**Density, volume per atom and band gap across crystals of space group I-42m**

Below are the density, volume per atom and band gap of 12 crystals of space group I-42m, all computed with LDA using GPAW 26.7.0. As usual for LDA, the calculated band gaps are likely smaller than measured. Some of these crystals exist only on paper, and calculations like these cannot tell whether all of them can be made.

```
crystal     density (g/cm³)  volume per atom (Å³)  band gap (eV)
Cu2HgSnSe4            6.755                 23.42          0.000
Ag2HgSiTe4            6.735                 29.43          0.000
KYNb2O6               5.706                 11.93          0.000
Ga4GeSb2Se            5.509                 25.40          0.000
AlIn3Sb4              5.582                 31.92          0.175
AlIn3P4               4.401                 23.36          1.196
NaAg2PS4              3.957                 20.87          1.453
Zn2GaAgS4             4.655                 19.47          1.465
AlGa3P4               3.722                 20.08          1.468
SrTi2PbO6             6.957                 11.61          1.786
SrLi2GeS4             3.174                 19.77          1.847
LuYAl2O6              7.124                  9.65          3.708
```

Volume per atom and band gap mostly run opposite: a larger volume per atom usually comes with a smaller band gap. NaAg2PS4 and KYNb2O6 are an exception. With 20.87 Å³ against 11.93 Å³, NaAg2PS4 has the larger volume per atom, yet its band gap of 1.453 eV is larger than the 0.000 eV of KYNb2O6.

Of the crystals, 3 contain oxygen. Their mean volume per atom is 11.06 Å³, against 23.75 Å³ for the others. AlIn3Sb4 tops the table in volume per atom with 31.92 Å³, while LuYAl2O6 is at the bottom with 9.65 Å³.